Each of the 14 films that contain selenium in the table was calculated with PET-MAD-S 1.6 in UPET, and the columns give the surface energy and mean nearest-neighbour distance that came out.

```
crystal,crystal structure,film,surface energy (J/m²),mean nearest-neighbour distance (Å)
Hg2TeSe(110),Pmc2_1,11.6 Å,0.16,2.6777
GeSnTeSe(11-20),R3m,6.3 Å,0.42,2.6513
ZnHg2Te2Se(100),Imm2,4.4 Å,0.20,2.5865
BaTiAg2Se4(001),I222,12.6 Å,0.29,2.5718
Cd3TeSeS(010),Imm2,4.4 Å,0.29,2.5587
CdHgSeS(11-20),P3m1,8.5 Å,0.25,2.5253
MgSe(10-10),wurtzite,7.3 Å,0.48,2.4969
PtGeSe(100),Pca2_1,6.0 Å,0.65,2.4115
Cu2GeSe3(010),Imm2,5.9 Å,0.31,2.3399
Zn2SeS(11-20),R3m,7.9 Å,0.46,2.3108
MgZn3SeS3(010),Cm,5.8 Å,0.51,2.3084
Zn3SeS2(11-20),P3m1,5.8 Å,0.53,2.2957
GeSe2(110),I-42d,8.5 Å,0.49,2.2887
ZnBeSe2(110),I-42d,9.7 Å,0.49,2.2521
```

- Among these crystals, Hg2TeSe(110) has the lowest surface energy, 0.16 J/m², while PtGeSe(100) has the highest surface energy, 0.65 J/m².
- A lower surface energy is usually found in the crystals with a larger mean nearest-neighbour distance, although not in every case.
- An example that breaks the trend is GeSnTeSe(11-20), which has a larger mean nearest-neighbour distance than CdHgSeS(11-20) (2.6513 Å and 2.5253 Å) but a surface energy that is higher (0.42 J/m² and 0.25 J/m²).
- Of the crystals in the table, 3 contain mercury. Their mean surface energy is 0.20 J/m², while the others have a mean of 0.45 J/m².